# Table of density of states near the Fermi level and outward shift of the neighbours for point defects in crystals that contain indium

In this experiment 10 point defects in crystals that contain indium were calculated with r2SCAN in the unnamed plane-wave code, and their density of states near the Fermi level and outward shift of the neighbours are set out below.

| crystal | crystal structure | defect | DOS within 0.4 eV of the Fermi level (states/eV per atom) | mean outward shift of neighbours (Å) |
|---|---|---|---|---|
| In4AgSbSe8 | R3m | Sb-on-In antisite (4-fold site), cell of 28 atoms | 0.0 | 0.11 |
| MnInCu4 | P6_3mc | In-on-Cu antisite (site 2 of 2), cell of 36 atoms | 0.3 | 0.09 |
| In4Te3 | R-3m | In vacancy (next to 6 Te), cell of 27 atoms | 0.4 | 0.02 |
| Sc6In2O | Fm-3m | O vacancy, cell of 35 atoms | 1.1 | 0.01 |
| In2Ag3Au3 | Pmm2 | Ag vacancy (site 1 of 3), cell of 31 atoms | 0.3 | -0.05 |
| In6PN5 | P3m1 | N vacancy (site 4 of 5), cell of 35 atoms | 0.1 | -0.06 |
| In4CuAg | I422 | Ag vacancy, cell of 23 atoms | 0.4 | -0.11 |
| Ac3In | P6_3/mmc | Ac vacancy, cell of 23 atoms | 1.1 | -0.12 |
| In5As4N | R3m | As vacancy (site 3 of 4), cell of 29 atoms | 0.1 | -0.19 |
| Li2In2Ag | R3m | Li vacancy (8-fold site), cell of 34 atoms | 0.2 | -0.23 |

No clear relation between the density of states near the Fermi level and the outward shift of the neighbours appears in this table.